Calculated maximum gap near the Fermi level, change in volume per atom and distance to the site's neighbours for point defects in crystals that contain phosphorus

I calculated the maximum gap near the Fermi level, change in volume per atom and distance to the site's neighbours for 15 point defects in crystals that contain phosphorus with LDA, using CP2K, and put the results in the table below.

```
crystal     crystal structure                                                               defect  max. gap near the Fermi level (eV)  change in volume (%)  mean distance to neighbours (Å)
Ga3B4P7                 I-4m2                                                               25% Sn                               0.209                  12.5                             2.48
AlP               zinc blende                                                             12.5% Br                               0.583                   3.6                             2.93
Al2BAsP2                I-4m2                                           Si-doped, cell of 30 atoms                               0.509                   2.5                             2.35
AlGaIn3P5                Imm2                                                               10% Se                               0.788                   2.2                             2.61
Al3AsPN                  Imm2                                           Sn-doped, cell of 30 atoms                               0.238                   1.8                             2.47
AlInP2                  P-4m2                                                             12.5% Ge                               0.568                   1.5                             2.49
Al2AsP                    R3m                     25% Ge, −1.2% biaxial strain in the (0001) plane                               0.703                   1.3                             2.42
GaP               zinc blende                                           Mg-doped, cell of 32 atoms                               1.478                   1.1                             2.46
Al4AsP3                    Pm                                           Se-doped, cell of 32 atoms                               1.604                   0.8                             2.52
Al2Ga3InP6               Pmm2                                                              16.7% S                               1.059                   0.2                             2.36
AlGaAsP                  Pmm2                                                               25% Zn                               0.911                  -0.7                             2.36
CdSiP2                  I-42d                                                               10% Zn                               1.250                  -1.1                             2.38
ZrPCl                    P3m1  S-doped, +0.8% biaxial strain in the (0001) plane, cell of 27 atoms                               1.330                  -1.3                             2.56
MgGeP2                  I-42d                                                               25% Ag                               1.010                  -1.5                             2.44
AlGa3P4                 P-42m                    8.33% Si, +2.4% biaxial strain in the (001) plane                               0.851                  -1.7                             2.29
```

Broadly, the crystals with a larger change in volume per atom are the ones with a smaller maximum gap near the Fermi level, though there are exceptions. Mg-doped GaP and AlGa3P4 with 8.33% Si go against it. The change in volume per atom of Mg-doped GaP is larger than that of AlGa3P4 with 8.33% Si (1.1 % and -1.7 %), but the maximum gap near the Fermi level of Mg-doped GaP is larger: 1.478 eV compared with 0.851 eV. The largest change in volume per atom here belongs to Ga3B4P7 with 25% Sn, at 12.5 %. The smallest change in volume per atom belongs to AlGa3P4 with 8.33% Si, at -1.7 %.